# Comparing maximum atomic spin moment, density of states near the Fermi level and change in volume per atom across point defects in crystals that contain titanium

The table lists the maximum atomic spin moment, density of states near the Fermi level and change in volume per atom of 7 point defects in crystals that contain titanium. We calculate all values with PBE in the unnamed plane-wave code.

```
crystal,crystal structure,defect,max. spin moment of an atom (μB),DOS within 0.4 eV of the Fermi level (states/eV per atom),change in volume (%)
Ti3WO8,Cmmm,"Cl-doped, cell of 24 atoms",0.112,0.436,5.00
TiV3O8,Cmmm,"Cl-doped, cell of 24 atoms",0.990,0.421,8.21
TiTaV2C4,P2/c,12.5% Cr,1.269,0.428,-0.19
TiTaO4,I4_1md,"Co-doped, cell of 36 atoms",1.883,0.411,-0.43
Ti3NbSi8,Cm,"Mn-doped, cell of 24 atoms",1.926,0.387,-1.01
TiMnP2,P-3m1,5.56% Se,2.337,0.720,0.90
HfTiSi2,Pmc2_1,"Mn-doped, cell of 32 atoms",2.904,0.408,-0.37
```

The highest density of states near the Fermi level we find is that of TiMnP2 with 5.56% Se, 0.720 states/eV per atom, and the lowest density of states near the Fermi level is that of Mn-doped Ti3NbSi8, 0.387 states/eV per atom. Most crystals follow one pattern here: the higher the density of states near the Fermi level, the larger the change in volume per atom. Compared with Cl-doped TiV3O8, TiMnP2 with 5.56% Se goes against the trend. It has a higher density of states near the Fermi level, 0.720 states/eV per atom instead of 0.421 states/eV per atom, and still its change in volume per atom of 0.90 % is smaller than the 8.21 % of Cl-doped TiV3O8.